### Computed extinction coefficient at 193 nm, band gap and refractive index at 589 nm of crystals that contain oxygen

We calculated the extinction coefficient at 193 nm, band gap and refractive index at 589 nm of 14 crystals that contain oxygen with r2SCAN+rVV10, using VASP, and collected the results in the table below. The crystal structures used here had been relaxed beforehand with r2SCAN. The mean atomic mass needs no calculation of this kind, since the formula fixes it.

```
crystal            structure  extinction coefficient at 193 nm  band gap (eV)  refractive index at 589 nm  mean atomic mass (u)
Bi2TeO6                 Cmce                               1.4            2.0                       2.442                    71
CaNbVO6                   Cm                               1.3            2.9                       2.412                    31
LaSO                    Cmce                               1.2            1.8                       2.490                    62
HfSnPb2O6             P4/mmm                               1.6            2.9                       2.512                    81
NbSnPb2O6             P4/mmm                               1.6            0.0                       1.881                    72
AlAgO2                  R-3m                               1.1            1.8                       2.464                    42
PbZrO3      cubic perovskite                               2.0            2.8                       2.616                    69
Sc2AlAg3O6              C2/m                               1.0            2.3                       2.508                    45
SnPbO3      cubic perovskite                               1.9            2.1                       2.430                    75
ScAgO2                  R-3m                               1.1            2.5                       2.490                    46
HfPbO3      cubic perovskite                               1.7            2.9                       2.555                    87
NbPbO3      cubic perovskite                               1.4            0.0                       0.415                    70
PbTiO3      cubic perovskite                               1.6            1.9                       2.996                    61
ScAl2Ag3O6              C2/m                               1.0            2.0                       2.509                    43
```

Crystals with a higher mean atomic mass tend to have a higher extinction coefficient at 193 nm as well, though not in every case. The trend does not hold for HfSnPb2O6 and PbZrO3. The mean atomic mass is 81 u for HfSnPb2O6 and 69 u for PbZrO3, while the extinction coefficient at 193 nm is 1.6 for HfSnPb2O6, which is lower than the 2.0 of PbZrO3.

A further exception shows up for Sc2AlAg3O6 and CaNbVO6. With 45 u against 31 u, Sc2AlAg3O6 has the higher mean atomic mass of the two, while its extinction coefficient at 193 nm (1.0) is lower than that of CaNbVO6 (1.3). The 7 crystals that contain lead have a mean extinction coefficient at 193 nm of 1.7, compared with 1.2 for the others.